Results for crystals of space group Fmmm: density and volume per atom

For this sheet I ran PBE calculations in VASP 6.6.1 on 9 crystals of space group Fmmm. The table gives the resulting density and volume per atom. The mean atomic mass is not a result of my calculations. It follows directly from the formula.

| crystal | density (g/cm³) | mean atomic mass (u) | volume per atom (Å³) |
|---|---|---|---|
| Pt | 19.9 | 195.1 | 16.24 |
| In | 6.6 | 114.8 | 28.80 |
| WSe2 | 8.3 | 113.9 | 22.80 |
| CaTb2F2 | 4.6 | 79.2 | 28.46 |
| BaBe | 2.5 | 73.2 | 48.32 |
| Cr4F | 4.6 | 45.4 | 16.37 |
| BaMg2B2 | 3.7 | 41.5 | 18.42 |
| Mg3SeS2 | 2.1 | 36.0 | 28.53 |
| Be3H2 | 1.1 | 5.8 | 8.76 |

In most cases, the crystal with the higher density also has the higher mean atomic mass. I note an exception in WSe2 and In: WSe2 has the higher density (8.3 g/cm³, against 6.6 g/cm³ for In), while its mean atomic mass of 113.9 u is lower than the 114.8 u of In. In is less dense than WSe2 although its atoms are heavier, because they take up more room: 28.80 Å³ per atom against 22.80 Å³.